# Minimum direct gaps of crystals that contain oxygen

I calculated the minimum direct gaps of 13 crystals that contain oxygen with HSE06@PBE, running GPAW 26.7.0, and set out the values in the table below. The geometries come from an earlier relaxation with PBEsol. The mean atomic mass is derived from the formula of each crystal and not from the calculations.

| crystal | mean atomic mass (u) | minimum direct gap (eV) |
|---|---|---|
| Ag2SiO3 (Cmcm) | 48.64 | 2.327 |
| NbSn2BiO6 (Pmm2) | 63.53 | 2.718 |
| NbPb2BiO6 (Amm2) | 81.23 | 2.755 |
| ZnO (rock salt) | 40.69 | 3.848 |
| Sn2Bi2O7 (Fd-3m) | 69.76 | 4.127 |
| Ba2LaNbO6 (C2/m) | 60.25 | 5.179 |
| HfO2 (P2_12_12) | 70.16 | 5.678 |
| CaHfO3 (P4mm) | 53.31 | 5.785 |
| HfO2 (P4_2/mnm) | 70.16 | 5.839 |
| SrHfO3 (R3m) | 62.82 | 5.913 |
| LaY3O6 (Cm) | 50.16 | 6.046 |
| LuNbO4 (I4_1/amd) | 55.31 | 6.061 |
| Zr2SiGeO8 (P3) | 34.26 | 6.300 |

The largest minimum direct gap in the table belongs to Zr2SiGeO8 and the smallest to Ag2SiO3. I have looked for a pattern linking mean atomic mass and minimum direct gap in these data and found none that is clear. If I take only the 3 crystals that contain bismuth, the mean minimum direct gap comes to 3.200 eV. The remaining crystals give a mean of 5.298 eV.